GPAW 26.7.0 calculations with r2SCAN give the degree of spin polarisation near the Fermi level and density of states near the Fermi level of the 9 crystals that contain oxygen listed here. The mean atomic mass requires no calculation beyond the formula.

```
crystal    structure  mean atomic mass (u)  degree of spin polarisation (%)  DOS within 0.2 eV of the Fermi level (states/eV per atom)
BaY2FeO6         R-3                  46.7                            100.0                                                       0.46
CrSO6         P4/mmm                  22.5                              4.6                                                       0.29
ZnCuO2         I-42d                  40.2                             93.9                                                       0.48
BaSrHfVO6      F-43m                  55.0                            100.0                                                       0.35
Ba2TiVO6      P4/mmm                  46.9                            100.0                                                       0.20
Sr2CrSnO6      Fm-3m                  44.2                            100.0                                                       0.43
Ni2PbO3         Cmmm                  62.1                             33.0                                                       0.39
BaSrRu2O6       Imm2                  52.3                             84.5                                                       0.25
Cu3BiO4        I-42m                  58.0                             55.7                                                       0.50
```

Mean atomic mass and degree of spin polarisation near the Fermi level show no clear relation in this table. A mean degree of spin polarisation near the Fermi level of 96.1 % holds for the 4 crystals that contain barium, compared with 57.4 % for the others.